Computed volume per atom, density and density of states near the Fermi level for a set of crystals that contain niobium

The table below lists the volume per atom, density and density of states near the Fermi level of 12 crystals that contain niobium. All values were calculated with PBE in VASP.

```
crystal	volume per atom (Å³)	density (g/cm³)	DOS within 0.2 eV of the Fermi level (states/eV per atom)
NbCrW3N5 (P3m1)	10.1	12.594	0.59
NbRuN (P3m1)	12.9	8.900	0.71
HfNb2VC4 (R3m)	11.0	8.741	0.42
HfNbO4 (R-3m)	10.7	8.703	1.00
NbVN2 (Pmm2)	9.8	7.257	0.14
Nb3Ru2N5 (R-3m)	10.4	8.768	0.34
Zr2TiNbSi4 (Pmm2)	16.7	5.419	0.53
Zr3NbSi4 (Pmmm)	17.6	5.651	0.52
NbAlTe2 (P-3m1)	24.1	6.465	0.39
HfTi3NbN5 (R3m)	10.3	7.837	0.41
Nb2GeC (R-3m)	14.7	7.628	0.62
NbTlGe2 (P6_3mc)	22.0	8.366	0.48
```

The highest density of states near the Fermi level in the table belongs to HfNbO4 (1.00 states/eV per atom), and the lowest belongs to NbVN2 (0.14 states/eV per atom). No consistent pattern links the density of states near the Fermi level to the density here.